Crystals of the Cu3Au type that contain platinum: calculated density and lattice parameter a

We consider 13 crystals of the Cu3Au type that contain platinum. Their density and lattice parameter a were calculated at the PBE level with CP2K and are listed in the table.

```json
[
  {"crystal": "Cu3Pt", "density (g/cm³)": 12.276, "a (Å)": 3.7367},
  {"crystal": "NiPt3", "density (g/cm³)": 18.343, "a (Å)": 3.8775},
  {"crystal": "AlPt3", "density (g/cm³)": 16.924, "a (Å)": 3.9164},
  {"crystal": "VPt3", "density (g/cm³)": 17.480, "a (Å)": 3.9243},
  {"crystal": "GaPt3", "density (g/cm³)": 17.744, "a (Å)": 3.9428},
  {"crystal": "TiPt3", "density (g/cm³)": 17.058, "a (Å)": 3.9501},
  {"crystal": "Pd3Pt", "density (g/cm³)": 13.800, "a (Å)": 3.9556},
  {"crystal": "PdPt3", "density (g/cm³)": 18.462, "a (Å)": 3.9624},
  {"crystal": "PtMo3", "density (g/cm³)": 12.739, "a (Å)": 3.9780},
  {"crystal": "ScPt3", "density (g/cm³)": 16.321, "a (Å)": 4.0025},
  {"crystal": "LuPt3", "density (g/cm³)": 18.551, "a (Å)": 4.0827},
  {"crystal": "Ag3Pt", "density (g/cm³)": 12.500, "a (Å)": 4.0997},
  {"crystal": "YPt3", "density (g/cm³)": 16.015, "a (Å)": 4.1193}
]
```

The values of the density span a range between Cu3Pt, at 12.276 g/cm³, and LuPt3, at 18.551 g/cm³. Within this table, the density and the lattice parameter a show no clear relation.